## How crystals that contain silver compare in volume per atom and minimum optical phonon frequency

The volume per atom and minimum optical phonon frequency of 7 crystals that contain silver fill the table below. None of these numbers is measured. GPAW computes them all with LDA.

| crystal | structure | volume per atom (Å³) | min. optical phonon at Γ (cm⁻¹) |
|---|---|---|---|
| NbAg3S4 | P-43m | 24.8 | 52.51 |
| SrAgAs | P6_3/mmc | 23.2 | 46.28 |
| AgAu2Sn | P-6m2 | 20.6 | 82.45 |
| Li2AgSn | F-43m | 16.3 | 133.01 |
| Li2AgSn | Heusler | 15.8 | 86.67 |
| AlAg | I4_1/amd | 15.8 | 104.73 |
| AgW3 | Fm-3m | 15.6 | 96.63 |

The table shows an opposing tendency: a larger volume per atom usually goes with a lower minimum optical phonon frequency. The trend does not hold for Li2AgSn (F-43m) and AgW3. The volume per atom of Li2AgSn (F-43m) (16.3 Å³) exceeds that of AgW3 (15.6 Å³), while the minimum optical phonon frequency of Li2AgSn (F-43m) (133.01 cm⁻¹) is higher than the 96.63 cm⁻¹ of AgW3.

Because LDA usually gives slightly smaller volumes than measured, its densities run slightly too high.